The table lists 9 point defects in crystals that contain tin. For each, it gives the distance to the site's neighbours and change in volume per atom. The values were calculated with PBE in VASP.

```
crystal     crystal structure                                            defect  mean distance to neighbours (Å)  change in volume (%)
Si7Sn                     R3m  14.3% Co, +1% biaxial strain in the (0001) plane                             2.37               -11.785
Mn2WSn                Heusler                                            25% Ti                             2.67                 0.220
InAg6Sn                P4/mmm                        Al-doped, cell of 32 atoms                             2.93                -1.425
Cu2ZnSnSe4                I-4                        Mn-doped, cell of 32 atoms                             2.52                 1.604
Sr2ZrSnO6                I4/m                         K-doped, cell of 30 atoms                             2.87                 0.874
SiSnC2                 P6_3mc                         P-doped, cell of 32 atoms                             2.35                 3.517
SnO2                   rutile      25% F, +3% biaxial strain in the (001) plane                             2.27                 6.664
Si5SnC6                  P3m1                                           16.7% P                             2.18                21.705
HfNiSn           half-Heusler                        In-doped, cell of 24 atoms                             2.67                 0.341
```

Distance to the site's neighbours and change in volume per atom tended to move in opposite directions. A larger distance to the site's neighbours usually came with a smaller change in volume per atom. The tendency failed for K-doped Sr2ZrSnO6 and Si7Sn with 14.3% Co. K-doped Sr2ZrSnO6 had a larger distance to the site's neighbours (2.87 Å against 2.37 Å). But its change in volume per atom of 0.874 % was larger than the -11.785 % of Si7Sn with 14.3% Co. Si7Sn with 14.3% Co and P-doped SiSnC2 had nearly the same distance to the site's neighbours, 2.37 Å and 2.35 Å. Their change in volume per atom differed clearly: -11.785 % against 3.517 %. Si5SnC6 with 16.7% P had the largest change in volume per atom in the table, 21.705 %. Si7Sn with 14.3% Co had the smallest, -11.785 %.